Mean nearest-neighbour distance, elastic constant C13 and bulk modulus across crystals that contain oxygen

This memo reports mean nearest-neighbour distance, elastic constant C13 and bulk modulus for 11 crystals that contain oxygen. All values come from MACE-MPA-0 calculations in MACE.

| crystal | structure | mean nearest-neighbour distance (Å) | C13 (GPa) | bulk modulus (GPa) |
|---|---|---|---|---|
| HfNbO4 | R-3m | 2.187 | 239.5 | 273.3 |
| Zr2Hf3O10 | I4/mmm | 2.206 | 85.7 | 240.4 |
| AlInO3 | R32 | 1.987 | 109.3 | 186.0 |
| ScRu2BiO6 | R3 | 2.104 | 150.6 | 171.5 |
| YMgNO | P4/mmm | 2.262 | 91.8 | 155.6 |
| LaYAl2O6 | P-3m1 | 1.960 | 133.7 | 148.1 |
| Ba2MnCrO6 | P4/mmm | 2.114 | 73.6 | 108.4 |
| YSb5O12 | R-3m | 2.036 | 51.0 | 94.0 |
| TiCdTeO2 | P4/mmm | 2.278 | 18.8 | 93.3 |
| K2SrSb2O7 | I4/mmm | 2.182 | 24.4 | 62.6 |
| Ca4BiSbO | I4mm | 2.730 | 23.6 | 43.7 |

Crystals with a higher bulk modulus mostly have a higher elastic constant C13 as well. One exception is Zr2Hf3O10 compared with LaYAl2O6. Its bulk modulus is higher (240.4 GPa against 148.1 GPa), while its elastic constant C13 is lower (85.7 GPa against 133.7 GPa).

Some of these crystals exist only on paper, and calculations of this kind do not show whether all of them can be made.